The table lists the elastic constant C44, volume per atom, maximum zone-centre phonon frequency without LO shift and bulk modulus of 10 crystals that contain ruthenium, as calculated with SevenNet-0 in SevenNet.

| crystal | structure | C44 (GPa) | volume per atom (Å³) | max. phonon at Γ, no LO shift (cm⁻¹) | bulk modulus (GPa) |
|---|---|---|---|---|---|
| Ta5RuW4 | P4/mmm | 45.82 | 16.9 | 150.9 | 251.32 |
| NiPt2Ru | P4/mmm | 107.46 | 14.0 | 191.2 | 239.35 |
| CoNiRuGe6 | P3m1 | 5.93 | 16.1 | 225.5 | 111.60 |
| Co3Ni3Ru2 | P4mm | 85.14 | 11.5 | 248.6 | 227.48 |
| NiCuRu | P3m1 | 54.86 | 12.3 | 260.2 | 162.74 |
| Pd3RuSi8 | Pm-3m | 7.57 | 16.0 | 288.4 | 128.82 |
| Al3CoNiRu | P4mm | 80.74 | 12.5 | 355.5 | 201.56 |
| CoNi2RuSi8 | R3m | 15.91 | 13.7 | 376.4 | 159.36 |
| Al5Co3Ru2 | P-6m2 | 33.56 | 14.1 | 385.5 | 112.10 |
| CoRuBi2O6 | P4/mmm | 7.24 | 12.2 | 599.7 | 174.03 |

A general tendency is observed for the elastic constant C44 and the bulk modulus to rise together. One departure is seen for Al5Co3Ru2, whose elastic constant C44 of 33.56 GPa is higher than the 7.24 GPa of CoRuBi2O6, while its bulk modulus of 112.10 GPa is lower than the 174.03 GPa of CoRuBi2O6. Crystals that contain nickel, 6 in number, average 58.34 GPa in elastic constant C44, while the remaining crystals average 23.55 GPa. Values of elastic constant C44 extend from 5.93 GPa, calculated for CoNiRuGe6, up to 107.46 GPa, calculated for NiPt2Ru.